For 8 crystals that contain lanthanum, the formation energy, elastic constant C11, elastic constant C33 and Poisson's ratio were calculated with MACE-MPA-0, using MACE 0.3.16, and the results are collected in the following table.

```
crystal,structure,formation energy (eV/atom),C11 (GPa),C33 (GPa),Poisson's ratio
La2ScGaO6,P4/mmm,-3.1311,292,304,0.27
NaLaRu2O6,P4/mmm,-1.7950,235,268,0.37
La4ZrSi2O12,R-3,-3.3157,297,234,0.33
LaScIn2O6,P-6m2,-2.4399,177,173,0.43
LaAl6,P4/nbm,-0.2034,124,163,0.36
LaNdO3,P3m1,-3.5510,199,135,0.36
La5YO9,R3,-3.5962,186,129,0.38
La3Sb2S,P-3m1,-1.5524,92,82,0.27
```

La2ScGaO6 stands at the upper end of the range, with an elastic constant C33 of 304 GPa, and La3Sb2S at the lower end, with 82 GPa. The elastic constant C33 and the elastic constant C11 rise together in most cases, though not in every pair of crystals. One departure concerns LaScIn2O6 and LaNdO3. With an elastic constant C33 of 173 GPa, LaScIn2O6 exceeds LaNdO3 (135 GPa), while its elastic constant C11, at 177 GPa, is lower than that of LaNdO3, at 199 GPa.